For 10 point defects in crystals that contain yttrium I have computed the gap between filled and empty levels and maximum atomic spin moment with r2SCAN, using the unnamed plane-wave code. The results are collected in the table below. The geometries come from an earlier relaxation with PBEsol.

| crystal | crystal structure | defect | gap between filled and empty levels (eV) | max. spin moment of an atom (μB) |
|---|---|---|---|---|
| YScSiO5 | C2 | middle pair of F dopants, cell of 32 atoms | 0.16 | 0.3 |
| La5YO9 | Cm | Li interstitial, cell of 31 atoms | 0.44 | 0.0 |
| Y2TaNbO8 | C2 | far pair of N dopants, cell of 24 atoms | 0.85 | 0.6 |
| LaLuY2O6 | Pm | Hf-doped, cell of 30 atoms | 0.56 | 0.1 |
| YSc2InO6 | R3 | In interstitial, cell of 41 atoms | 0.79 | 0.1 |
| LuYSi2O7 | C2 | Si vacancy, cell of 32 atoms | 1.25 | 0.9 |
| LuYCl6 | – | Te-doped, sheet, cell of 32 atoms | 1.23 | 0.5 |
| YAlIn2O6 | R3 | 25% Ce | 0.00 | 0.8 |
| YNbO4 | P2/c | 6.25% N | 1.33 | 0.5 |
| Y6AlInN8 | C2/m | 12.5% C | 0.00 | 0.5 |

The maximum atomic spin moment ranges from 0.0 μB for the Li interstitial in La5YO9 to 0.9 μB for the Si vacancy in LuYSi2O7. I have looked for a pattern linking gap between filled and empty levels and maximum atomic spin moment in these data and found none that is clear. With a gap between filled and empty levels of 1.25 eV, the Si vacancy in LuYSi2O7 is very close to Te-doped LuYCl6 at 1.23 eV. The maximum atomic spin moment, on the other hand, is 0.9 μB for the Si vacancy in LuYSi2O7 and 0.5 μB for Te-doped LuYCl6.